### Values of density and volume per atom in a set of crystals of three elements

For 11 crystals of three elements, the density and volume per atom were calculated with CHGNet 0.3.0+D3(BJ) using the chgnet package, and the results are collected below. The mean atomic mass was obtained from the formula of each crystal, not calculated.

```
crystal          density (g/cm³)  volume per atom (Å³)  mean atomic mass (u)
HfBrN (Pmmn)                7.22                 20.88                    91
Sc2Si2O7 (C2/m)             3.37                 11.57                    23
Ga2SeS (P-3m1)              4.66                 22.31                    63
MoTeSe (P6_3mc)             7.68                 21.80                   101
ScNbO4 (Cmmm)               4.64                 12.05                    34
ZnCd2S3 (P3m1)              4.62                 23.15                    64
Sc3In5N8 (Cmm2)             5.58                 15.27                    51
SrBrF (P4/nmm)              4.72                 21.87                    62
VTlF8 (Amm2)                4.88                 13.86                    41
ZnH6C2 (P2_1/c)             1.98                  8.88                    11
W2SeS3 (C2/m)               8.24                 18.24                    90
```

A higher mean atomic mass mostly goes with a larger volume per atom, though not in every case. The trend does not hold for HfBrN and Ga2SeS, among others: HfBrN has the higher mean atomic mass of the two (91 u against 63 u) but a smaller volume per atom (20.88 Å³ against 22.31 Å³). The largest volume per atom in the table belongs to ZnCd2S3 (23.15 Å³), the smallest volume per atom to ZnH6C2 (8.88 Å³).